The maximum gap near the Fermi level and maximum atomic spin moment shown for these 6 point defects in crystals that contain boron are calculated values, obtained with LDA in Quantum ESPRESSO. These calculations start from structures that had already been relaxed with PBEsol.

```
crystal    crystal structure                                                                defect  max. gap near the Fermi level (eV)  max. spin moment of an atom (μB)
KBe2BO3F2                R32                                           K vacancy, cell of 35 atoms                                6.30                             0.079
Li3BS3                  Pnma                                            Ge-doped, cell of 28 atoms                                1.61                             0.156
Al2B3N5                  R3m                             B vacancy (site 3 of 3), cell of 39 atoms                                1.80                             0.201
Sr2BBrN2                R-3m                                          Sr vacancy, cell of 23 atoms                                2.29                             0.202
AlBN2                   P3m1  Al vacancy, −1% biaxial strain in the (0001) plane, cell of 35 atoms                                3.69                             0.306
BN                    Cmc2_1  B vacancy, +1% biaxial strain in the (11-20) plane, cell of 31 atoms                                4.47                             0.341
```

The largest maximum atomic spin moment in the table belongs to the B vacancy in BN, at 0.341 μB, and the smallest maximum atomic spin moment to the K vacancy in KBe2BO3F2, at 0.079 μB. There is no obvious trend linking maximum atomic spin moment to maximum gap near the Fermi level among these crystals.